Crystals with the Heusler structure and their Poisson's ratio, bulk modulus and lattice parameter a

Here are 11 crystals with the Heusler structure. The columns show Poisson's ratio, bulk modulus and lattice parameter a. These are calculated values. The method is MACE-MPA-0, and the program is MACE.

| crystal | Poisson's ratio | bulk modulus (GPa) | a (Å) |
|---|---|---|---|
| Li2LaCd | 0.325 | 22.9 | 7.2155 |
| LuMgHg2 | 0.311 | 58.0 | 7.0965 |
| NaGa2Cd | 0.374 | 33.0 | 7.0239 |
| AgPd2Sn | 0.417 | 108.4 | 6.5126 |
| ZrCu2Hg | 0.322 | 119.9 | 6.4207 |
| TaAl2Ni | 0.430 | 151.1 | 6.1041 |
| AlCu2Ag | 0.421 | 115.4 | 6.0909 |
| NbAl2Ni | 0.381 | 146.6 | 6.0850 |
| Ni2CuSn | 0.414 | 152.6 | 5.9749 |
| VAlFe2 | 0.255 | 220.9 | 5.7258 |
| AlFeCo2 | 0.301 | 218.2 | 5.7201 |

Li2LaCd has the largest lattice parameter a in the table, at 7.2155 Å. AlFeCo2 has the smallest, at 5.7201 Å. Compare the lattice parameter a with the bulk modulus. Crystals with a larger lattice parameter a mostly have a lower bulk modulus. This is a tendency, not a rule. Not every pair fits. LuMgHg2 has the larger lattice parameter a, 7.0965 Å compared with 7.0239 Å for NaGa2Cd. Its bulk modulus, 58.0 GPa, is higher than the 33.0 GPa of NaGa2Cd.